We computed the shear modulus and formation energy of 14 crystals that contain phosphorus at the HSE06 level in the unnamed code, and the table gathers the values.

```
crystal       structure  shear modulus (GPa)  formation energy (eV/atom)
Al2B4Sb2AsP3         Cm                   81                      -0.065
MoP2             Cmc2_1                  148                      -0.617
Ag3P          ReO3 type                   12                       0.112
CrMoP2            P-3m1                  171                      -0.381
MoP           NiAs type                  169                      -0.687
Ga4Cu2P2SeS3         C2                   41                      -0.630
Y2TaP3O            Immm                   58                      -1.510
Ga4Cu2P2Se3S         C2                   38                      -0.601
Na3P          ReO3 type                    7                      -0.272
Ag2AsPN4            I-4                   72                       0.236
Al3CuP2Se2        P-4m2                   38                      -0.767
Al3CuP2Te2        P-4m2                   35                      -0.584
Sr2NiCuP2         P-6m2                   43                      -0.904
Zn3Si2GeP6           C2                   56                      -0.310
```

Looking at the formation energy, the largest value belongs to Ag2AsPN4 (0.236 eV/atom) and the smallest to Y2TaP3O (-1.510 eV/atom). We find no clear relation between the shear modulus and the formation energy in this table.